Point defects in crystals that contain oxygen and their maximum gap near the Fermi level and maximum atomic spin moment

Below are maximum gap near the Fermi level and maximum atomic spin moment of 9 point defects in crystals that contain oxygen, calculated with PBE using CP2K 2026.2. The calculations start from structures already relaxed with PBEsol.

| crystal | crystal structure | defect | max. gap near the Fermi level (eV) | max. spin moment of an atom (μB) |
|---|---|---|---|---|
| AlGaO3 | Cm | Ti-doped, cell of 30 atoms | 3.376 | 0.963 |
| LiMgVO4 | Cmcm | Cd-doped, cell of 28 atoms | 2.899 | 0.609 |
| ZrHfO4 | P2_1/m | Hf vacancy, cell of 23 atoms | 3.864 | 0.000 |
| Li2VAlO4 | Pmmn | Li-on-V antisite, cell of 32 atoms | 1.607 | 1.582 |
| MgO | rock salt | As-doped, cell of 32 atoms | 2.627 | 0.777 |
| ZnO | wurtzite | 4.17% N | 0.656 | 0.388 |
| Li2BiAsO6 | R3 | Sn-doped, cell of 40 atoms | 1.688 | 0.100 |
| MgGa2O4 | Imma | Mg vacancy, cell of 27 atoms | 2.018 | 0.405 |
| LuScSi2O7 | C2 | N-doped, cell of 33 atoms | 3.173 | 0.837 |

Maximum gap near the Fermi level ranges from 0.656 eV for ZnO with 4.17% N up to 3.864 eV for the Hf vacancy in ZrHfO4. Sorting the table by maximum atomic spin moment leaves the maximum gap near the Fermi level without any clear pattern.